Quantum ESPRESSO 7.5 was used with revPBE+D3(BJ) to calculate the minimum direct gap and volume per atom of the 6 crystals that contain sulfur tabulated below. The mean atomic mass is not a calculated result. It follows directly from the chemical formula.

```
crystal,mean atomic mass (u),minimum direct gap (eV),volume per atom (Å³)
Cd2SeS (P3m1),84,0.87,26.62
CdPbSeS (R3m),108,1.02,23.88
MgHgS2 (R3m),72,0.93,23.65
Mg2SeS (P3m1),40,3.15,23.58
ZnS (P6_3mc),49,2.40,19.11
BeHgS2 (R3m),68,0.87,18.75
```

There is a broad tendency for a larger volume per atom to go with a higher mean atomic mass. The trend does not hold for Mg2SeS and BeHgS2. Although Mg2SeS has the larger volume per atom of the two (23.58 Å³ versus 18.75 Å³), its mean atomic mass of 40 u is lower than that of BeHgS2 (68 u). The largest volume per atom in the table belongs to Cd2SeS (26.62 Å³), and the smallest to BeHgS2 (18.75 Å³). MgHgS2 and Mg2SeS have nearly the same volume per atom (23.65 Å³ and 23.58 Å³) but clearly different values of mean atomic mass (72 u and 40 u). The mean volume per atom is 24.69 Å³ for the 3 crystals that contain selenium and 20.50 Å³ for those that do not.